The table below lists 10 crystals of three elements with their birefringence, maximum zone-centre phonon frequency without LO shift and refractive index, all of them calculated with AM05 in VASP 6.6.1.

```
crystal                    birefringence, extraordinary less ordinary index  max. phonon at Γ, no LO shift (cm⁻¹)  long-wavelength refractive index
HfPdGe (half-Heusler)                                                  0.00                                 207.3                               4.3
AlAgS2 (P3m1)                                                          0.18                                 443.4                               2.8
SrTiO3 (P4mm)                                                         -0.06                                 544.4                               2.5
Be4S3O (P-43m)                                                         0.00                                 699.9                               2.3
LaGaO3 (R-3c)                                                         -0.06                                 691.8                               2.2
HfGeO4 (I-4m2)                                                         0.01                                 733.9                               2.0
SrSiO3 (cubic perovskite)                                              0.00                                 620.2                               2.0
Sr2SiO4 (I4/mmm)                                                      -0.02                                 606.5                               2.0
K2MgH4 (I4/mmm)                                                       -0.04                                1154.1                               1.8
TiSiO4 (F-43m)                                                         0.00                                1070.1                               1.6
```

Of all the crystals here, the maximum zone-centre phonon frequency without LO shift is highest for K2MgH4 (1154.1 cm⁻¹) and lowest for HfPdGe (207.3 cm⁻¹). On the whole, the higher the maximum zone-centre phonon frequency without LO shift, the lower the refractive index, as a rule rather than without fail. The tendency does not hold for every pair. Be4S3O has the higher maximum zone-centre phonon frequency without LO shift (699.9 cm⁻¹ against 606.5 cm⁻¹ for Sr2SiO4), yet its refractive index of 2.3 is higher than that of Sr2SiO4, at 2.0.